The minimum direct gaps reported here for 11 crystals of two elements are calculated values. They were obtained with FLEUR MaX-R8.1, using PBE+SOC. Structural relaxation was carried out with r2SCAN before the calculations reported here. The column for the mean atomic mass contains no calculated results, since this quantity is determined by the formula.

\begin{tabular}{lrrr}
\hline
crystal & structure & minimum direct gap (eV) & mean atomic mass (u) \\
\hline
RbI & rock salt & 3.54 & 106.2 \\
GeTe & rock salt & 0.17 & 100.1 \\
CsCl & rock salt & 4.89 & 84.2 \\
HgF2 & fluorite & 0.55 & 79.5 \\
NaI & rock salt & 3.33 & 74.9 \\
AgCl & rock salt & 2.97 & 71.7 \\
LiI & rock salt & 3.95 & 66.9 \\
RbCl & rock salt & 4.91 & 60.5 \\
K3Sb & P6\_3/mmc & 0.32 & 59.8 \\
SrH2 & fluorite & 2.89 & 29.9 \\
NaCl & rock salt & 5.18 & 29.2 \\
\hline
\end{tabular}

No clear relation between the mean atomic mass and the minimum direct gap is apparent in this table.